Using the unnamed code with PBEsol, we calculated the defect formation energy, maximum shift of a host atom and maximum gap near the Fermi level of 11 fluorine interstitials. The table summarizes the values.

```
crystal,crystal structure,defect,defect formation energy (eV),max. shift of a host atom (Å),max. gap near the Fermi level (eV)
Ca3SnSe4,Pmmm,"F interstitial, cell of 33 atoms",-2.975,0.4,1.024
Al2SbP,R3m,"F interstitial, cell of 29 atoms",-3.350,0.3,0.515
SiC,wurtzite,"F interstitial, cell of 49 atoms",1.851,0.1,2.159
Sc2InN3,P-3m1,"F interstitial, cell of 25 atoms",1.132,0.3,1.057
RbKAl2F8,Cmmm,"F interstitial, cell of 25 atoms",1.099,1.3,6.176
C,diamond,"F interstitial, cell of 55 atoms",12.146,0.5,3.095
Y3Sc4N7,C2/m,"F interstitial, cell of 43 atoms",-0.524,0.3,0.234
AlP,wurtzite,"F interstitial, cell of 37 atoms",-2.020,0.3,1.815
MgHgTeSe,R3m,"F interstitial, cell of 29 atoms",-3.447,0.5,0.398
AlGa5As3P3,Pm,"F interstitial, cell of 25 atoms",-2.042,0.3,1.072
InHO2,Pmn2_1,"F interstitial, cell of 33 atoms",1.134,0.5,1.223
```

At the upper end of the maximum gap near the Fermi level values is the F interstitial in RbKAl2F8, with 6.176 eV. At the lower end is the F interstitial in Y3Sc4N7, with 0.234 eV. In most cases, a larger maximum gap near the Fermi level goes together with a higher defect formation energy. Comparing the F interstitial in Ca3SnSe4 with the F interstitial in Y3Sc4N7 shows an exception. The maximum gap near the Fermi level of the F interstitial in Ca3SnSe4 is larger (1.024 eV against 0.234 eV), while its defect formation energy is lower (-2.975 eV against -0.524 eV). Another exception is the F interstitial in AlP compared with the F interstitial in Sc2InN3. The maximum gap near the Fermi level of the F interstitial in AlP is larger, at 1.815 eV versus 1.057 eV, but its defect formation energy (-2.020 eV) is lower than that of the F interstitial in Sc2InN3 (1.132 eV).

The defects are neutral, and their energies are given for atoms exchanged with the pure elements.